Table of effective electron mass and minimum direct gap for sheets that contain oxygen

This page collects calculated effective electron mass and minimum direct gap for 6 sheets that contain oxygen. The calculations were carried out in CP2K at the rev-vdW-DF2 level.

<table>
<tr><th>crystal</th><th>form</th><th>electron mass (mₑ)</th><th>minimum direct gap (eV)</th></tr>
<tr><td>ZrHfO4</td><td>single layer</td><td>1.43</td><td>4.7</td></tr>
<tr><td>CaZnH4O4</td><td>single layer</td><td>0.48</td><td>3.4</td></tr>
<tr><td>MoO3</td><td>2 layers</td><td>0.61</td><td>2.5</td></tr>
<tr><td>InBrO</td><td>2 layers</td><td>0.28</td><td>2.0</td></tr>
<tr><td>MgPbO2</td><td>4 layers</td><td>0.64</td><td>1.8</td></tr>
<tr><td>V2O5</td><td>single layer</td><td>0.68</td><td>1.8</td></tr>
</table>

When the minimum direct gap and the effective electron mass are compared across the table, no consistent relation is found.